GPAW 26.7.0 calculations at the LDA level were carried out for 10 films that contain sulfur, and the resulting minimum direct gap and electron affinity are tabulated below. Structural relaxation was carried out in advance with PBE.

```
crystal,crystal structure,film,minimum direct gap (eV),electron affinity (eV)
Al2CS(11-20),R3m,13.8 Å,0.8,4.2
Al2SeS(100),Pmn2_1,5.6 Å,1.0,4.7
ScInS3(010),Cm,7.6 Å,1.3,5.2
KSbS2(001),C2/c,14.8 Å,1.3,3.7
MgSnS2(110),P4/mmm,5.6 Å,1.4,3.5
CdS(110),zinc blende,8.4 Å,1.5,4.8
CdHg2S3(11-20),P3m1,4.2 Å,1.5,4.4
ZnHg2SeS2(11-20),P3m1,4.2 Å,1.6,4.4
CdZnS2(11-20),R3m,6.0 Å,1.9,4.3
Mg3TeSeS(11-20),P3m1,8.6 Å,2.1,3.8
```

Of all entries, the minimum direct gap is largest for Mg3TeSeS(11-20) (2.1 eV) and smallest for Al2CS(11-20) (0.8 eV). No systematic connection is found between the electron affinity and the minimum direct gap of the crystals listed.